Calculations with PBEsol+SOC in the unnamed plane-wave code gave the band gap, density, mean nearest-neighbour distance and formation energy listed here. The table holds 8 crystals of three elements.

\begin{tabular}{lrrrrr}
\hline
crystal & structure & band gap (eV) & density (g/cm³) & mean nearest-neighbour distance (Å) & formation energy (eV/atom) \\
\hline
MgCuBi & half-Heusler & 0.000 & 7.71 & 2.75 & -0.107 \\
MgHfSe3 & R-3 & 1.020 & 6.24 & 2.64 & -1.233 \\
CuSbS2 & R-3m & 0.000 & 5.72 & 2.57 & -0.153 \\
CsMgBi & P4/nmm & 0.000 & 5.40 & 3.28 & -0.505 \\
AgGaS2 & I-42d & 0.919 & 4.79 & 2.34 & -0.530 \\
MgTiSe3 & R-3 & 0.162 & 4.74 & 2.56 & -1.092 \\
MgSiSe3 & R-3 & 0.704 & 4.58 & 2.49 & -0.638 \\
LiH2N & I-4 & 3.264 & 1.24 & 1.29 & -0.560 \\
\hline
\end{tabular}

The mean band gap is 0.377 eV for the 5 crystals that contain magnesium, and 1.394 eV for the others. Compare mean nearest-neighbour distance and band gap. In most cases, the crystal with the larger mean nearest-neighbour distance has the smaller band gap. Compare MgHfSe3 with MgTiSe3. MgHfSe3 has the larger mean nearest-neighbour distance: 2.64 Å against 2.56 Å. Its band gap is larger, though: 1.020 eV against 0.162 eV.